Collected here are the maximum gap near the Fermi level and maximum atomic spin moment of 11 tantalum vacancies. None of the values is taken from experiment, since each was obtained in a PBE calculation with VASP.

```
crystal    crystal structure                                                               defect  max. gap near the Fermi level (eV)  max. spin moment of an atom (μB)
TaCu3Se4               P-43m                                         Ta vacancy, cell of 31 atoms                                1.13                              0.11
KLiTa2O6                Pmm2                                         Ta vacancy, cell of 29 atoms                                1.94                              0.41
LiTaO3                   R3c                                         Ta vacancy, cell of 39 atoms                                2.35                              0.82
Li2TaSbO6                R-3                                         Ta vacancy, cell of 39 atoms                                2.57                              0.48
KTaO3                 P4/mmm  Ta vacancy, −1% biaxial strain in the (001) plane, cell of 29 atoms                                2.60                              0.61
Ba2TaAlO6             P4/mmm                                         Ta vacancy, cell of 39 atoms                                2.75                              0.47
ScTaO4                  C2/c                                         Ta vacancy, cell of 23 atoms                                2.82                              0.87
TaAsO5                P4/nmm                                         Ta vacancy, cell of 27 atoms                                3.01                              1.26
YTaO4                   P2/c                                         Ta vacancy, cell of 23 atoms                                3.03                              0.89
LuScTa2O8                 C2                           Ta vacancy (site 1 of 2), cell of 23 atoms                                3.12                              0.89
LuTaO4                  C2/c                                         Ta vacancy, cell of 23 atoms                                3.31                              0.92
```

Crystals with a larger maximum gap near the Fermi level tend to have a larger maximum atomic spin moment as well, although the trend is not strict. An exception to the trend appears when the Ta vacancy in Ba2TaAlO6 is compared with the Ta vacancy in LiTaO3. The maximum gap near the Fermi level of the Ta vacancy in Ba2TaAlO6, 2.75 eV, is larger than that of the Ta vacancy in LiTaO3, 2.35 eV, and still its maximum atomic spin moment is smaller, 0.47 μB against 0.82 μB. The calculated maximum atomic spin moment reaches its largest value for the Ta vacancy in TaAsO5, namely 1.26 μB, and its smallest for the Ta vacancy in TaCu3Se4, namely 0.11 μB.